## Table of band gaps for crystals that contain silver

None of the numbers below were measured. The band gaps of these 16 crystals that contain silver were calculated with HSE06@PBE in GPAW 26.7.0. Before these calculations, the structures had been relaxed with r2SCAN. The average atomic mass comes from the chemical formula rather than from the calculations.

| crystal | structure | mean atomic mass (u) | band gap (eV) |
|---|---|---|---|
| LaAgO2 | R-3m | 69.69 | 4.23 |
| AgReO4 | I4_1/a | 59.68 | 3.77 |
| AgNbO3 | P4/mbm | 49.75 | 3.00 |
| ZnAg2SiS4 | Pc | 54.68 | 2.93 |
| NaAgGeS3 | P2_1 | 49.95 | 2.60 |
| Cs2K3AgTeO2 | P-4m2 | 72.29 | 2.57 |
| NaAgSe | I4/mmm | 69.94 | 2.43 |
| AlAgTeS | Cc | 73.63 | 2.35 |
| K2AgSbCl6 | Fm-3m | 52.05 | 2.21 |
| TaAgN2 | R-3m | 79.21 | 1.88 |
| Al3InAg4Te8 | C2 | 103.00 | 1.64 |
| Li2AgSbBr6 | Fm-3m | 72.29 | 1.51 |
| Ag2GePbO4 | P-6m2 | 69.95 | 1.26 |
| Cs2AgAuBr6 | I4/mmm | 105.01 | 1.26 |
| InAgTeS | I2_12_12_1 | 95.59 | 1.05 |
| K2AgSbI6 | Fm-3m | 106.92 | 0.90 |

No crystal in the table exceeds the band gap of LaAgO2, at 4.23 eV, and none falls below that of K2AgSbI6, at 0.90 eV. A higher mean atomic mass mostly comes with a smaller band gap. Compare LaAgO2 with NaAgGeS3. LaAgO2 has a higher mean atomic mass, 69.69 u against 49.95 u, and still its band gap, at 4.23 eV, is larger than that of NaAgGeS3, at 2.60 eV. Averaged over the 5 crystals that contain oxygen, the band gap is 2.97 eV. Averaged over all the others, it is 1.89 eV.